# Density of states near the Fermi level, maximum atomic spin moment and degree of spin polarisation near the Fermi level for crystals of space group I4/mmm

The following table gives density of states near the Fermi level, maximum atomic spin moment and degree of spin polarisation near the Fermi level for 13 crystals of space group I4/mmm. These are calculated values, obtained with FLEUR MaX-R8.1 at the PBEsol level. The crystal structures were relaxed beforehand with r2SCAN.

| crystal | DOS within 0.2 eV of the Fermi level (states/eV per atom) | max. spin moment of an atom (μB) | degree of spin polarisation (%) |
|---|---|---|---|
| ThMn2 | 1.45 | 2.848 | 38.4 |
| CoNi3 | 1.35 | 1.756 | 75.9 |
| MnNi3 | 1.29 | 3.103 | 0.4 |
| ThFe2 | 1.25 | 2.079 | 56.0 |
| VRh2Sn | 0.91 | 1.183 | 63.4 |
| VCu8 | 0.73 | 1.769 | 37.9 |
| VAg8 | 0.70 | 2.526 | 49.0 |
| Hf2Ru3N5 | 0.62 | 0.896 | 1.7 |
| CaCo2As2 | 0.55 | 0.651 | 17.6 |
| Ti3Cu4 | 0.53 | 0.257 | 1.2 |
| TiTa2Cr2C5 | 0.50 | 1.773 | 49.0 |
| Sr2VO4 | 0.33 | 0.653 | 83.9 |
| VPb2O4 | 0.31 | 0.803 | 86.0 |

The degree of spin polarisation near the Fermi level and the density of states near the Fermi level do not appear to be related in any consistent way here. A similar degree of spin polarisation near the Fermi level does not guarantee a similar density of states near the Fermi level. ThMn2 (38.4 %) and VCu8 (37.9 %) have densities of states near the Fermi level of 1.45 states/eV per atom and 0.73 states/eV per atom respectively.